# Density, formation energy and volume per atom of crystals that contain tellurium from calculation

For this numerical experiment the density, formation energy and volume per atom of 15 crystals that contain tellurium were calculated with PBE+D3(BJ), using GPAW, and the results are collected in the following table. No calculation was needed for the mean atomic mass, which is obtained directly from the chemical formula.

```
crystal       structure  mean atomic mass (u)  density (g/cm³)  formation energy (eV/atom)  volume per atom (Å³)
TaTe2         CdI2 type                 145.4              9.5                       -0.32                 25.35
Bi5AsTe3Se3        P3m1                 145.0              8.1                       -0.19                 29.70
ReTeSe            P-3m1                 130.9             10.3                        0.06                 21.17
WTeSe              P3m1                 130.1              9.7                       -0.30                 22.24
HfNbSn2Te8           Cm                 127.5              7.2                       -0.34                 29.28
Sb2Te3             R-3m                 125.3              6.7                       -0.12                 31.21
Hf3Sn2Te4Se6       P3m1                 117.1              7.2                       -0.79                 26.95
Sb5AsTe3Se3        P3m1                 108.6              6.5                       -0.12                 27.86
In4Te2SeS          P3m1                 103.2              5.5                       -0.38                 31.03
TiSn2Te3Se3        P3m1                 100.6              6.4                       -0.42                 26.10
ZnCdTeSe           Pmm2                  96.1              5.7                       -0.46                 28.11
SiSnTe           P4/nmm                  91.5              6.4                        0.11                 23.81
Ga4Te3Se2S           Cm                  85.2              5.9                       -0.29                 23.90
Ga4Te2SeS          P3m1                  80.6              5.1                       -0.44                 26.48
ZrMoTeO8           P3m1                  40.3              4.0                       -1.92                 16.70
```

As a rule, though not without exceptions, the crystals with a higher mean atomic mass are also those with a higher density. Not all crystals follow the trend, as In4Te2SeS and SiSnTe show. The mean atomic mass is higher for In4Te2SeS (103.2 u versus 91.5 u), but the density of In4Te2SeS, 5.5 g/cm³, is lower than that of SiSnTe, 6.4 g/cm³.

The lower density of In4Te2SeS compared with SiSnTe comes despite its heavier atoms. It follows from the volume per atom, which is 31.03 Å³ for In4Te2SeS and only 23.81 Å³ for SiSnTe, and since density is mass over volume per atom, this is the whole explanation. The 3 crystals that contain sulfur have a mean density of 5.5 g/cm³, while the remaining crystals average 7.3 g/cm³. Whether every one of these crystals can be made is not something these calculations reveal, and some of them exist only on paper.